The table lists the Poisson's ratio and transverse speed of sound of 12 crystals that contain rubidium, calculated with PET-MAD-S 1.6 in UPET.

```
crystal                Poisson's ratio  transverse speed of sound (km/s)
CsRbSCl6 (P4_2/mmc)             0.2418                              1.64
Rb4HCl3 (P4/mmm)                0.2486                              1.85
CsRbPdCl6 (F-43m)               0.2504                              1.45
Rb2SI3Br3 (R3m)                 0.2582                              1.31
CsRbNaScF6 (P4_2/mmc)           0.2660                              2.40
RbNaF2 (P4/mmm)                 0.2799                              2.37
Cs3RbBa4I12 (Pm)                0.2976                              1.12
CsRbSr2Cl6 (Amm2)               0.3040                              1.71
RbKCd2F6 (Fm-3m)                0.3240                              2.39
Rb2YTe2F (Cmmm)                 0.3345                              1.74
RbI3 (I4/mmm)                   0.3447                              0.97
CsRbNa2Be2F8 (P3)               0.3504                              1.80
```

CsRbNaScF6 has the highest transverse speed of sound in the table, 2.40 km/s, and RbI3 the lowest, 0.97 km/s. The data give no clear link between the Poisson's ratio and the transverse speed of sound. Averaged over the 3 crystals that contain iodine, the transverse speed of sound is 1.13 km/s. Over the remaining crystals it is 1.93 km/s.